The net spin moment per atom, surface energy and mean nearest-neighbour distance of 10 films that contain cobalt in this table come from PBE calculations in VASP 6.6.1.

| crystal | crystal structure | film | net moment per atom (μB) | surface energy (J/m²) | mean nearest-neighbour distance (Å) |
|---|---|---|---|---|---|
| Al4Co(10-11) | R-3m | 4.9 Å | 0.2 | 1.1 | 2.47 |
| AlCo(100) | Pmmn | 5.4 Å | 0.5 | 1.9 | 2.35 |
| SrCoNiAs2(100) | I-4m2 | 8.1 Å | 0.1 | 0.7 | 2.47 |
| Fe3Co2(0001) | R-3m | 8.2 Å | 2.3 | 2.6 | 2.36 |
| Co3NiB2(110) | Fmm2 | 3.6 Å | 0.6 | 2.4 | 1.96 |
| MnCo3(110) | Pmmm | 6.1 Å | 2.1 | 2.1 | 2.44 |
| FeCo(11-20) | WC type | 7.5 Å | 2.3 | 2.0 | 2.41 |
| CoNi2Cu(110) | P4mm | 7.1 Å | 0.7 | 2.1 | 2.43 |
| Co3W(0001) | P6_3/mmc | 8.2 Å | 0.3 | 2.7 | 2.45 |
| Al2CoPt(110) | P4/mmm | 4.2 Å | 0.1 | 1.6 | 2.51 |

The 3 crystals that contain aluminium have a mean net spin moment per atom of 0.3 μB, the others one of 1.2 μB. A smaller mean nearest-neighbour distance is mostly found in crystals whose net spin moment per atom is larger. Compare MnCo3(110) and AlCo(100): the net spin moment per atom is larger for MnCo3(110) (2.1 μB, against 0.5 μB), but the mean nearest-neighbour distance is larger (2.44 Å, against 2.35 Å). The tendency also fails for FeCo(11-20) and Co3NiB2(110). With 2.3 μB against 0.6 μB, FeCo(11-20) has the larger net spin moment per atom, while its mean nearest-neighbour distance is larger: 2.41 Å against 1.96 Å.